The following table covers 10 crystals of space group P3m1 that contain sulfur and gives their elastic constant C44, density and mean nearest-neighbour distance as calculated with rev-vdW-DF2 in VASP 6.6.1. The mean atomic mass column reflects the formula of each crystal, not a computed value.

```
crystal    C44 (GPa)  density (g/cm³)  mean atomic mass (u)  mean nearest-neighbour distance (Å)
WSeS            10.5            8.505                 98.29                               2.4729
AlSiPS           8.8            2.307                 29.53                               2.3013
HfSnS4           7.8            5.186                 70.91                               2.5665
ZrSeS           11.5            4.709                 67.42                               2.6082
NbPtSe2S2       18.9            6.901                 85.01                               2.4899
HfSeS           11.6            6.854                 96.51                               2.5860
SnSeS            9.7            5.162                 76.58                               2.6572
HfPtS4           9.3            6.660                 83.64                               2.4703
TiWSe2S2        10.8            6.400                 75.63                               2.4620
AlSnPS          12.8            3.553                 52.18                               2.4463
```

NbPtSe2S2 has the highest elastic constant C44 in the table, at 18.9 GPa, and HfSnS4 the lowest, at 7.8 GPa. Across the table, the elastic constant C44 and the density vary without a clear connection. Calculations of this kind do not show whether all of these crystals can be made, and some of them exist only on paper.